Below are calculated values of the density of states near the Fermi level and defect formation energy for 8 point defects in crystals that contain arsenic. The method throughout was PBE, run in GPAW 26.7.0.

| crystal | crystal structure | defect | DOS within 0.4 eV of the Fermi level (states/eV per atom) | defect formation energy (eV) |
|---|---|---|---|---|
| Co2Cu2SbAs | P4mm | Cu vacancy (next to 4 As, 4 Co and 1 Sb), cell of 23 atoms | 0.68 | -0.07 |
| BaTi2As2O | P4/mmm | As vacancy, cell of 23 atoms | 0.68 | 2.52 |
| GaAs | NiAs type | As vacancy, cell of 35 atoms | 0.44 | 0.01 |
| PdAs2 | Pa-3 | Pd interstitial, cell of 25 atoms | 0.35 | 2.90 |
| TaSiAs | P4/nmm | Si vacancy, cell of 23 atoms | 0.33 | 2.01 |
| Al5InAs6 | P-3m1 | As vacancy (site 3 of 3), cell of 35 atoms | 0.25 | 1.33 |
| SiAs2 | Pa-3 | C interstitial, cell of 25 atoms | 0.24 | 2.44 |
| CuAgAs2S2 | Pmn2_1 | Cu-on-S antisite (next to 3 Ag and 1 As), cell of 24 atoms | 0.18 | 2.02 |

Sorting by defect formation energy does not bring the density of states near the Fermi level into any recognisable order here.

For the defect energies, atoms are exchanged with the pure elements, and the defects carry no charge.